Calculated mean nearest-neighbour distance, minimum direct gap, surface energy and electron affinity of films that contain selenium

The mean nearest-neighbour distance, minimum direct gap, surface energy and electron affinity of 8 films that contain selenium were computed with PBE in the unnamed code. The table collects the results.

| crystal | crystal structure | film | mean nearest-neighbour distance (Å) | minimum direct gap (eV) | surface energy (J/m²) | electron affinity (eV) |
|---|---|---|---|---|---|---|
| AlCuSe2(110) | I-42d | 4.0 Å | 2.3560 | 2.5 | 0.3 | 3.3 |
| LiInSe2(010) | Pna2_1 | 4.3 Å | 2.5032 | 2.2 | 0.3 | 3.9 |
| MgZnSe2(11-20) | R3m | 12.4 Å | 2.4791 | 2.0 | 0.4 | 3.9 |
| Cd5Se4S(100) | Imm2 | 4.3 Å | 2.5553 | 1.9 | 0.2 | 3.9 |
| Zn2Hg3Te3Se2(11-20) | R3m | 4.5 Å | 2.5953 | 1.5 | 0.1 | 3.8 |
| Cd2HgTe2Se(010) | Imm2 | 4.6 Å | 2.7104 | 1.5 | 0.1 | 3.8 |
| Sc2SeC(11-20) | R3m | 11.4 Å | 2.2502 | 1.1 | 0.1 | 2.4 |
| MgHgTeSe(11-20) | R3m | 11.2 Å | 2.6686 | 1.1 | 0.2 | 4.2 |

Crystals that contain tellurium (3 of them) have a mean minimum direct gap of 1.4 eV, compared with 1.9 eV for the others. Crystals with a higher surface energy mostly have a larger minimum direct gap as well. An exception is MgHgTeSe(11-20). Its surface energy is higher than that of Zn2Hg3Te3Se2(11-20) (0.2 J/m² against 0.1 J/m²), but its minimum direct gap is smaller: 1.1 eV against 1.5 eV.